# Calculated distance to the site's neighbours, change in volume per atom and maximum gap near the Fermi level of point defects in crystals that contain antimony

Below are 12 point defects in crystals that contain antimony with their distance to the site's neighbours, change in volume per atom and maximum gap near the Fermi level. All values come from rVV10 calculations run in the unnamed plane-wave code.

```
crystal,crystal structure,defect,mean distance to neighbours (Å),change in volume (%),max. gap near the Fermi level (eV)
Sb2Te3,R-3m,"Ag-doped, cell of 35 atoms",3.0629,-1.652,0.21
GeSb2Te3S,R3m,"Au-doped, cell of 28 atoms",2.6982,-0.083,0.24
SbAs3Te6,P2_1/m,"S-doped, cell of 40 atoms",2.7003,-0.675,0.24
GeSb2Te2Se2,R3m,"Pb-doped, cell of 28 atoms",3.0593,-0.077,0.26
Sb2TeSe2,R3m,"Bi-doped, cell of 35 atoms",3.0127,0.580,0.28
GeSb4Te6S,P-3m1,"Ti-doped, cell of 48 atoms",2.9020,-0.549,0.28
Ge2Sb2Te5,P-3m1,"Ga-doped, cell of 36 atoms",3.0790,-0.451,0.28
Sc2GeSb2Te7,P3m1,"As-doped, cell of 36 atoms",2.6805,-1.794,0.31
ScGe2SbTe5,P3m1,"Se-doped, cell of 36 atoms",2.8328,-0.757,0.33
BiSbTe3,R3m,"In-doped, cell of 35 atoms",3.1148,-0.879,0.39
InSbS,C2/m,"O-doped, cell of 36 atoms",2.1780,-1.085,0.57
Sb2Se3,Pnma,"I-doped, cell of 40 atoms",3.2194,2.107,0.61
```

The distance to the site's neighbours varies without a clear pattern when the crystals are ordered by maximum gap near the Fermi level. At the two ends of the maximum gap near the Fermi level range are I-doped Sb2Se3, with 0.61 eV, and Ag-doped Sb2Te3, with 0.21 eV.